This table gives calculated ionisation energy and band gap for 13 films with (001) faces. The calculations used LAK and were run in VASP. Before the calculations, each structure was relaxed with PBEsol.

| crystal | crystal structure | film | ionisation energy (eV) | band gap (eV) |
|---|---|---|---|---|
| LiCl(001) | rock salt | 7.7 Å | 7.487 | 6.679 |
| LiI(001) | rock salt | 14.8 Å | 6.292 | 5.197 |
| MgWO4(001) | P2/c | 4.9 Å | 8.205 | 5.011 |
| HfO2(001) | P2_1/c | 10.3 Å | 7.498 | 4.207 |
| SiO2(001) | rutile | 9.4 Å | 7.092 | 3.335 |
| TiGe2O6(001) | C2 | 5.8 Å | 7.502 | 3.185 |
| SnF2(001) | P4_12_12 | 10.2 Å | 5.622 | 3.148 |
| BaO(001) | rock salt | 11.2 Å | 3.236 | 2.286 |
| ScAlN2(001) | I4_1/amd | 6.3 Å | 3.979 | 1.855 |
| NbSeBr(001) | F-43m | 10.3 Å | 4.803 | 0.558 |
| GeO2(001) | I4_1/amd | 11.4 Å | 6.904 | 0.532 |
| YInN2(001) | I4_1/amd | 11.6 Å | 3.857 | 0.469 |
| AgP2(001) | P2_1/c | 14.2 Å | 5.372 | 0.381 |

- On the whole, the band gap and the ionisation energy rise together, though not in every case.
- LiI(001) and TiGe2O6(001) run the other way. The band gap of LiI(001), at 5.197 eV, is larger than the 3.185 eV of TiGe2O6(001), yet the ionisation energy of LiI(001) is lower, at 6.292 eV against 7.502 eV.
- The range of ionisation energy runs from 3.236 eV for BaO(001) up to 8.205 eV for MgWO4(001).